### Calculated maximum shift of a host atom and defect formation energy of point defects in crystals that contain sodium

This table holds calculated maximum shift of a host atom and defect formation energy for 10 point defects in crystals that contain sodium. The method was SevenNet-l3i5, run in SevenNet.

```
crystal,crystal structure,defect,max. shift of a host atom (Å),defect formation energy (eV)
Th3Na,Cu3Au type,"Th interstitial, cell of 33 atoms",3.578,-0.13
Na3In2Ag,Fd-3m,"In interstitial, cell of 25 atoms",2.254,0.45
NaLiAl2Se4,C222_1,"Al vacancy (site 1 of 2), cell of 31 atoms",1.757,3.66
NaBiS2,R-3m,"S interstitial, cell of 29 atoms",0.900,1.14
NaLiY2O4,P2_1,"O vacancy (site 1 of 4), cell of 31 atoms",0.518,7.30
NaMgBO3,C2/c,"Mg-on-Na antisite, cell of 36 atoms",0.461,0.64
NaBH4,P4_2/nmc,"H vacancy, cell of 23 atoms",0.242,1.45
NaBr,rock salt,"Br vacancy, cell of 31 atoms",0.147,-1.11
NaLiNb2O6,R3,"Na-on-Li antisite, cell of 40 atoms",0.128,0.32
NaLiTa2O6,R3,"Na-on-Li antisite, cell of 40 atoms",0.124,0.33
```

For the O vacancy in NaLiY2O4, the defect formation energy is 7.30 eV. No other crystal here reaches that. At the other end stands the Br vacancy in NaBr, with -1.11 eV. No clear trend links the defect formation energy to the maximum shift of a host atom in these crystals. Of the crystals listed, 4 contain lithium. Their defect formation energy averages 2.90 eV, against 0.41 eV for the others.

No charged defects are included. The energies are for atom exchange with the pure elements.